### Crystals that contain selenium: birefringence and minimum optical phonon frequency

The table lists the birefringence and minimum optical phonon frequency of 11 crystals that contain selenium, calculated with PBE in VASP 6.6.1.

```
crystal,structure,"birefringence, extraordinary less ordinary index",min. optical phonon at Γ (cm⁻¹)
BeSe,wurtzite,0.031,97.8
TaTl3Se4,I-43m,0.000,25.8
Mg2SeS,R3m,-0.005,44.7
Zn4TeSe3,P-43m,0.000,67.9
BeSe,P4_2/mnm,-0.030,45.2
CsNaSe,P4/nmm,-0.016,47.9
TaCu3Se4,P-43m,0.000,70.6
Mg3Se2S,I-4m2,0.001,73.2
VTl3Se4,I-43m,0.000,29.9
Na3PSe4,I-43m,0.000,58.0
ZnAl2Se4,I-4,0.007,80.1
```

BeSe (wurtzite) has the highest birefringence, 0.031, and BeSe (P4_2/mnm) the lowest, -0.030. As a rule, where the minimum optical phonon frequency is higher, the birefringence is higher too. Compare CsNaSe with TaTl3Se4: minimum optical phonon frequency 47.9 cm⁻¹ against 25.8 cm⁻¹, birefringence -0.016 against 0.000. The minimum optical phonon frequency of CsNaSe is higher, and still its birefringence is lower. Likewise, BeSe (P4_2/mnm) combines a higher minimum optical phonon frequency than VTl3Se4 (45.2 cm⁻¹ against 29.9 cm⁻¹) with a lower birefringence (-0.030 against 0.000). For Mg2SeS, minimum optical phonon frequency 44.7 cm⁻¹ and birefringence -0.005, for BeSe (P4_2/mnm), 45.2 cm⁻¹ and -0.030: close in minimum optical phonon frequency, clearly apart in birefringence.